**Computed band gap and electron affinity of films that contain lithium**

We calculated the band gap and electron affinity of 10 films that contain lithium with r2SCAN. The runs were done in the unnamed plane-wave code. The table below collects the results.

| crystal | crystal structure | film | band gap (eV) | electron affinity (eV) |
|---|---|---|---|---|
| LiAgCl2(10-10) | R-3m | 8.6 Å | 2.43 | 3.7 |
| LiNbO3(001) | C2/c | 4.9 Å | 3.43 | 3.1 |
| LiGe2N3(110) | Cmc2_1 | 4.8 Å | 2.56 | 3.0 |
| LiCuS(101) | P4_2/mmc | 9.5 Å | 1.17 | 2.3 |
| LiTaO3(11-20) | R3c | 5.1 Å | 4.44 | 2.2 |
| Li3Al2GaO6(010) | C2/m | 12.8 Å | 4.16 | 2.1 |
| Li2MgZrO4(100) | I-4m2 | 6.3 Å | 3.44 | 1.9 |
| Li2HIO(001) | Pnma | 13.0 Å | 4.40 | 1.7 |
| LiCl(110) | rock salt | 8.9 Å | 5.80 | 1.2 |
| LiH(110) | rock salt | 11.4 Å | 3.69 | 0.9 |

The band gap spans from 1.17 eV for LiCuS(101) to 5.80 eV for LiCl(110). We observe an inverse trend between the electron affinity and the band gap. Exceptions may occur. Compare LiTaO3(11-20) with LiH(110). The electron affinity is larger for LiTaO3(11-20) (2.2 eV against 0.9 eV). The band gap is larger for LiTaO3(11-20) (4.44 eV against 3.69 eV).